# Table of formation energy and elastic constant C11 for crystals of space group P-6m2

Below are the formation energy and elastic constant C11 of 9 crystals of space group P-6m2. All values were calculated with PET-MAD-S 1.6 in UPET 0.3.1.

\begin{tabular}{lrr}
\hline
crystal & formation energy (eV/atom) & C11 (GPa) \\
\hline
TaNb2CN2 & -1.085 & 525 \\
Ta2MoN3 & -1.013 & 518 \\
TiMo3N4 & -0.851 & 454 \\
Y2AlAs3 & -1.081 & 138 \\
La2Be3As4 & -0.744 & 119 \\
LaMg2Te3F & -1.915 & 109 \\
ScZn2Te3H & -0.551 & 94 \\
MgSnSe2 & -0.744 & 55 \\
Li2NCl & -1.146 & 33 \\
\hline
\end{tabular}

At the top of the range in elastic constant C11 stood TaNb2CN2 with 525 GPa, and at the bottom Li2NCl with 33 GPa. In this set, the formation energy did not follow the elastic constant C11 in any recognisable pattern. For the crystals that contain nitrogen, 4 in all, the mean elastic constant C11 came to 382 GPa. The others averaged 103 GPa.